For each of 17 crystals that contain carbon, we calculated the mean nearest-neighbour distance, density and formation energy with SevenNet-0, using SevenNet, and the results are collected in the table below.

```
crystal    structure  mean nearest-neighbour distance (Å)  density (g/cm³)  formation energy (eV/atom)
Hf6C5           C2/m                                 2.24           12.398                      -0.943
ErTaC2          R-3m                                 2.31           11.792                      -0.634
Hf5C5O2         C2/m                                 1.92           11.244                      -1.306
TiTaC2          R-3m                                 2.20            9.779                      -0.836
ZrRu3C         Pm-3m                                 2.22            9.777                      -0.331
ScRu3C         Pm-3m                                 2.21            8.766                      -0.317
Nb2CN           R-3m                                 2.22            7.769                      -0.768
ZrNbC2          R-3m                                 2.29            7.075                      -0.738
La6InCdC2     P4/mmm                                 2.83            6.255                      -0.329
TiVCr2C2        P4mm                                 1.95            5.939                      -0.519
HfAl4C4        P-3m1                                 2.05            5.217                      -0.339
NbSi2C3         P3m1                                 1.91            4.398                      -0.147
Sr6CSN2       P4/mmm                                 2.72            3.862                      -0.321
TiSi2C3         P3m1                                 1.92            3.433                      -0.262
KAuC2N2          R-3                                 1.60            3.281                      -0.176
TiSi7C8         P3m1                                 1.90            3.280                      -0.277
Si4C              Cm                                 2.04            2.674                       0.178
```

The density runs against the formation energy here. In most pairs of crystals, the one with the higher formation energy has the lower density. One exception is worth pointing out: ScRu3C has a higher formation energy than TiVCr2C2 (-0.317 eV/atom against -0.519 eV/atom), but its density is higher, 8.766 g/cm³ compared with 5.939 g/cm³. Although the formation energy is almost equal for ScRu3C (-0.317 eV/atom) and Sr6CSN2 (-0.321 eV/atom), their density differs clearly, 8.766 g/cm³ against 3.862 g/cm³. Whether all of these crystals can be made is not something these calculations can answer. Some of them exist only on paper.